Data set: density and volume per atom of crystals that contain beryllium

For 11 crystals that contain beryllium, we report the density and volume per atom as obtained from calculations with PET-MAD-S 1.6, run in UPET. The column with the mean atomic mass is taken from the formula of each crystal rather than from the calculations.

```
crystal    structure  mean atomic mass (u)  density (g/cm³)  volume per atom (Å³)
BeTe       rock salt                  68.3              5.8                 19.39
ZnBeO2         I-42d                  26.6              4.9                  8.99
ZnBeSe2        I-42d                  58.1              4.9                 19.73
La2Be3As4      P-6m2                  67.2              4.6                 24.17
Be3Te2S           Cc                  52.4              4.4                 19.56
MgBeSe2         P3m1                  47.8              3.7                 21.64
La2Be3P4       P-6m2                  47.6              3.5                 22.31
BeSiN2        Pna2_1                  16.3              3.3                  8.31
BeSiN2        Pmn2_1                  16.3              3.2                  8.46
MgBeS4        P2_1/c                  26.9              2.7                 16.45
BeS         P4_2/mnm                  20.5              2.3                 15.03
```

A larger volume per atom mostly goes together with a higher mean atomic mass in this set, with some exceptions. Set against BeTe, La2Be3P4 breaks the pattern: with 22.31 Å³ its volume per atom is larger than the 19.39 Å³ of BeTe, but with 47.6 u its mean atomic mass is lower than the 68.3 u of BeTe.